# Crystals of two elements and their density and volume per atom

This table covers density and volume per atom for 9 crystals of two elements. The numbers come from calculations. They were run in VASP 6.6.1 with AM05+U.

| crystal | structure | density (g/cm³) | volume per atom (Å³) |
|---|---|---|---|
| SiO2 | P3_121 | 2.5 | 13.315 |
| Al2O3 | P-4m2 | 3.3 | 10.247 |
| GeO2 | P3_121 | 4.1 | 14.223 |
| SiO2 | P4_2/mnm | 4.2 | 7.866 |
| Fe3O4 | Fd-3m | 5.3 | 10.406 |
| ZrO2 | P4_2/mnm | 5.3 | 12.758 |
| GeO2 | P4_2/mnm | 6.0 | 9.619 |
| CuO | P4_2/mmc | 6.4 | 10.377 |
| ErGa3 | Cu3Au type | 8.6 | 18.103 |

Sort the crystals by density. The volume per atom then shows no clear order. Take the mean atomic mass in u. Divide it by the volume per atom in Å³. Multiply the result by 1.6605. This gives the density in g/cm³.